Here you find 10 crystals of space group R-3 with their mean nearest-neighbour distance and band gap, each calculated with PBE in CP2K 2026.2.

```
crystal   mean nearest-neighbour distance (Å)  band gap (eV)
Al10CoW                                 2.680          0.000
Ir3Se8                                  2.512          0.000
Cu3BiS3                                 2.419          0.561
Si                                      2.366          0.000
Lu2O3                                   2.193          3.809
SrSnO3                                  2.182          2.492
BaPtF6                                  2.062          2.534
CaSnF6                                  2.037          5.331
Li6WO6                                  1.931          3.374
MgCdC2S6                                1.912          0.861
```

Li6WO6 and MgCdC2S6 have nearly the same mean nearest-neighbour distance (1.931 Å and 1.912 Å) but clearly different band gaps: 3.374 eV and 0.861 eV. The mean nearest-neighbour distance and the band gap mostly move in opposite directions: where the mean nearest-neighbour distance is larger, the band gap is usually smaller. Compare Lu2O3 and MgCdC2S6: the mean nearest-neighbour distance is 2.193 Å for Lu2O3 and 1.912 Å for MgCdC2S6, while the band gap is 3.809 eV and 0.861 eV. So Lu2O3 has the larger mean nearest-neighbour distance but a larger band gap.

Measured band gaps are usually larger than those that PBE gives.